Calculated formation energy, maximum zone-centre phonon frequency without LO shift, elastic constant C12 and lattice parameter a of crystals of space group P4_2/mmc

This table holds 7 crystals of space group P4_2/mmc. Each row gives the formation energy, maximum zone-centre phonon frequency without LO shift, elastic constant C12 and lattice parameter a, calculated with PET-OMAD-S in UPET.

| crystal | formation energy (eV/atom) | max. phonon at Γ, no LO shift (cm⁻¹) | C12 (GPa) | a (Å) |
|---|---|---|---|---|
| AlWMo2 | -0.17 | 349.79 | 121.0 | 4.91 |
| Ti2AlW | -0.17 | 321.76 | 99.7 | 4.92 |
| PtS | -0.47 | 461.42 | 67.0 | 3.47 |
| PdS | -0.41 | 412.34 | 54.0 | 3.47 |
| AgGeAs | 0.36 | 283.73 | 42.8 | 4.91 |
| AgSnAs | 0.25 | 267.26 | 32.5 | 4.95 |
| SrAgAs | -0.51 | 314.53 | 11.5 | 4.81 |

- SrAgAs shows the lowest formation energy, -0.51 eV/atom. AgGeAs shows the highest, 0.36 eV/atom.
- The lattice parameter a and the formation energy tend to rise together. A larger lattice parameter a usually goes with a higher formation energy.
- An exception is Ti2AlW against AgGeAs. Its lattice parameter a is larger (4.92 Å against 4.91 Å), yet its formation energy is lower (-0.17 eV/atom against 0.36 eV/atom).
- Ti2AlW and AgSnAs have nearly the same lattice parameter a, 4.92 Å and 4.95 Å. Their formation energy differs clearly: -0.17 eV/atom against 0.25 eV/atom.